Below are 17 films that contain nitrogen. For each, the table gives band gap, ionisation energy and electron affinity as calculated with r2SCAN in VASP 6.6.1. The calculations use structures relaxed beforehand with PBEsol.

\begin{tabular}{lrrrrr}
\hline
crystal & crystal structure & film & band gap (eV) & ionisation energy (eV) & electron affinity (eV) \\
\hline
TaNO(001) & P2\_1/c & 7.7 Å & 2.19 & 7.171 & 4.976 \\
SiGeN2O(010) & Cm & 7.5 Å & 2.11 & 6.732 & 4.624 \\
Al5AsP2N2(11-20) & R3m & 3.6 Å & 2.16 & 5.652 & 3.493 \\
AlBN2(11-20) & P3m1 & 5.7 Å & 2.79 & 5.262 & 2.473 \\
B2AsN(010) & C2/m & 6.6 Å & 0.41 & 5.194 & 4.784 \\
AlGaPN(11-20) & P3m1 & 8.7 Å & 1.14 & 5.161 & 4.025 \\
Ga2AsN(11-20) & R3m & 5.4 Å & 0.61 & 5.130 & 4.520 \\
Al2B2PN3(010) & Cm & 6.7 Å & 1.99 & 5.092 & 3.102 \\
Y2Si3N4O3(100) & P-42\_1m & 11.4 Å & 2.02 & 4.711 & 2.690 \\
La2Si3N4O3(100) & P-42\_1m & 3.9 Å & 3.17 & 4.655 & 1.490 \\
InBSbN(11-20) & P3m1 & 7.2 Å & 0.23 & 4.427 & 4.196 \\
ScGaN2(11-20) & R3m & 9.9 Å & 2.04 & 4.364 & 2.329 \\
Sc3AlInN5(010) & Cm & 6.7 Å & 2.05 & 4.194 & 2.144 \\
ScN(001) & rock salt & 9.0 Å & 0.38 & 3.629 & 3.251 \\
Ca2IN(11-20) & R-3m & 7.5 Å & 1.70 & 3.466 & 1.771 \\
YScN2(110) & P4/mmm & 9.4 Å & 0.44 & 3.226 & 2.782 \\
Ca2N(11-20) & R-3m & 7.1 Å & 0.15 & 2.220 & 2.072 \\
\hline
\end{tabular}

There is a tendency here. Crystals with a higher ionisation energy usually have a larger electron affinity. An example that breaks the trend is AlBN2(11-20), whose ionisation energy of 5.262 eV is higher than the 4.427 eV of InBSbN(11-20), but whose electron affinity of 2.473 eV is smaller than the 4.196 eV of InBSbN(11-20).

A further case runs against the trend. La2Si3N4O3(100) has a higher ionisation energy than YScN2(110) (4.655 eV and 3.226 eV). Even so, the electron affinity of La2Si3N4O3(100) is smaller than that of YScN2(110) (1.490 eV and 2.782 eV). Crystals that contain oxygen number 4. On average their ionisation energy is 5.817 eV. For the remaining crystals it is 4.386 eV. Compare Ga2AsN(11-20) with Al2B2PN3(010). Ionisation energy: 5.130 eV and 5.092 eV, nearly the same. Electron affinity: 4.520 eV and 3.102 eV, clearly different. Ionisation energy ranges from 2.220 eV for Ca2N(11-20) to 7.171 eV for TaNO(001).